Using PET-MAD-S 1.6 in UPET, we calculated the mean nearest-neighbour distance, formation energy and minimum optical phonon frequency of 14 crystals that contain zinc, which the table below summarizes.

| crystal | structure | mean nearest-neighbour distance (Å) | formation energy (eV/atom) | min. optical phonon at Γ (cm⁻¹) |
|---|---|---|---|---|
| ZnCdSi | P-6m2 | 2.59 | 0.30 | 14 |
| ZnSn5Se6 | R3 | 2.69 | -0.32 | -58 |
| Zn2AlPd | F-43m | 2.64 | -0.34 | 99 |
| Y2ScZn8In | Pmm2 | 2.68 | -0.39 | 11 |
| Zn3Hg3Te5Se | P3m1 | 2.68 | -0.40 | 18 |
| Mg5ZnBiAsP2 | Amm2 | 2.50 | -0.43 | -104 |
| Zn5Te2Se3 | Imm2 | 2.49 | -0.75 | 50 |
| Zn3TeSe2 | P3m1 | 2.48 | -0.75 | 30 |
| Zn5Cd3S8 | P3m1 | 2.38 | -0.92 | 22 |
| Zn5SeS4 | R3m | 2.35 | -0.99 | 45 |
| Mg2Zn4Se3S3 | P3m1 | 2.41 | -1.11 | 33 |
| Mg2Zn3SeS4 | R3m | 2.37 | -1.24 | 39 |
| Rb2CaZnF6 | P4/mmm | 2.25 | -3.28 | 72 |
| HfZnF6 | R-3 | 2.01 | -3.53 | 90 |

ZnSn5Se6 has the largest mean nearest-neighbour distance in the table, and HfZnF6 has the smallest mean nearest-neighbour distance. Crystals with a higher formation energy tend to have a larger mean nearest-neighbour distance as well. The trend does not hold for ZnCdSi and Y2ScZn8In. Although the formation energy of ZnCdSi is higher (0.30 eV/atom compared with -0.39 eV/atom), its mean nearest-neighbour distance is smaller, at 2.59 Å against 2.68 Å. Negative entries in the table denote imaginary phonon frequencies, which indicate that the structure is not stable in this form.